### A table of point defects in crystals that contain carbon: maximum shift of a host atom and outward shift of the neighbours

The table below lists the maximum shift of a host atom and outward shift of the neighbours of 9 point defects in crystals that contain carbon, all calculated with PBEsol in VASP.

```
crystal	crystal structure	defect	max. shift of a host atom (Å)	mean outward shift of neighbours (Å)
TaSiC2	P3m1	Si-on-C antisite (site 5 of 6), cell of 36 atoms	0.66	0.4
Si5C	Imm2	Si vacancy (next to 1 C), cell of 29 atoms	0.51	0.3
SiC2	P3m1	C vacancy (site 1 of 4), −1.2% biaxial strain in the (0001) plane, cell of 23 atoms	0.33	0.2
ZrTaC2	R-3m	Ta vacancy, cell of 27 atoms	0.11	0.1
ScZr2CN2	P3m1	Zr vacancy (next to 3 C and 3 N), cell of 23 atoms	0.13	0.1
ZrHf3C2N2	P4mm	Hf vacancy (site 1 of 3), cell of 31 atoms	0.12	0.1
Hf3MoC4	R-3m	C vacancy (next to 6 Hf), cell of 31 atoms	0.15	0.1
TaNbC2	P4/mmm	Nb vacancy, cell of 31 atoms	0.06	0.0
ZrTiInC	P-6m2	In vacancy (next to 6 In and 6 Zr), cell of 31 atoms	0.02	0.0
```

Where the outward shift of the neighbours is larger, the maximum shift of a host atom is usually larger as well.